The table lists 10 films with (010) faces that contain nitrogen with their minimum direct gap, surface energy, ionisation energy and electron affinity. All values were calculated with PBEsol in Quantum ESPRESSO 7.5.

```
crystal,crystal structure,film,minimum direct gap (eV),surface energy (J/m²),ionisation energy (eV),electron affinity (eV)
AlGaInN3(010),Cm,14.7 Å,1.2,1.72,5.30,4.06
ScAl5N6(010),C2/m,13.2 Å,0.9,3.57,4.69,3.79
ZnSiN2(010),Pna2_1,6.2 Å,2.7,2.15,6.12,3.71
YIn2N3(010),Immm,9.6 Å,0.5,0.91,4.10,3.64
GaAlN2(010),Pmc2_1,16.3 Å,2.5,1.84,5.90,3.53
Sc3InN4(010),C2/m,8.0 Å,0.4,2.61,3.81,3.38
Na3PN2O6(010),Imm2,10.5 Å,2.4,0.18,5.29,2.91
Sc3AlInN5(010),Imm2,4.5 Å,1.1,1.08,4.01,2.89
CaLiN(010),Pnma,5.4 Å,0.6,1.15,3.30,2.71
YScN2(010),C2/m,8.3 Å,0.3,2.53,2.96,2.69
```

Of all crystals in the table, ZnSiN2(010) has the largest minimum direct gap and YScN2(010) the smallest. The minimum direct gap and the ionisation energy tend to rise together. A larger minimum direct gap usually comes with a higher ionisation energy. Na3PN2O6(010) and AlGaInN3(010) break the tendency. With 2.4 eV, Na3PN2O6(010) has a larger minimum direct gap than AlGaInN3(010), which has 1.2 eV. Yet the ionisation energy of Na3PN2O6(010), 5.29 eV, is lower than that of AlGaInN3(010), 5.30 eV.